# Effective hole mass, minimum direct gap, density and volume per atom of crystals that contain bromine

What follows is a table of 10 crystals that contain bromine with their effective hole mass, minimum direct gap, density and volume per atom. None of the values is measured. All were calculated at the optB88-vdW level using SIESTA 5.4.2.

| crystal | hole mass (mₑ) | minimum direct gap (eV) | density (g/cm³) | volume per atom (Å³) |
|---|---|---|---|---|
| K2BrCl (C2/m) | 1.6 | 4.6 | 2.433 | 33.02 |
| KBr (rock salt) | 1.3 | 4.6 | 2.815 | 35.10 |
| LiBr (wurtzite) | 1.1 | 5.0 | 2.795 | 25.80 |
| Na4Br3Cl (Pm-3m) | 1.1 | 4.5 | 2.969 | 25.67 |
| NaBr (rock salt) | 1.0 | 4.3 | 3.201 | 26.69 |
| SrSnBr4 (P4/nmm) | 1.0 | 2.6 | 4.768 | 30.53 |
| Ca2H2BrCl (P4mm) | 0.9 | 4.1 | 3.051 | 17.92 |
| TaBiBr8 (P2/m) | 0.8 | 0.7 | 5.372 | 31.81 |
| RbPbI2Br (Pmmm) | 0.4 | 2.3 | 4.702 | 44.24 |
| CsGeI2Br (Pmm2) | 0.1 | 0.7 | 4.556 | 39.31 |

If we compare the minimum direct gap with the density, the one generally rises as the other falls, though not in every case. One exception is SrSnBr4 compared with CsGeI2Br. Although the minimum direct gap of SrSnBr4 is larger, at 2.6 eV against 0.7 eV, its density of 4.768 g/cm³ is higher than the 4.556 g/cm³ of CsGeI2Br. The mean minimum direct gap is 4.4 eV for the 3 crystals that contain chlorine and 2.9 eV for all the others. Calculations of this kind do not show whether all of these crystals can be made, and some of them exist only on paper.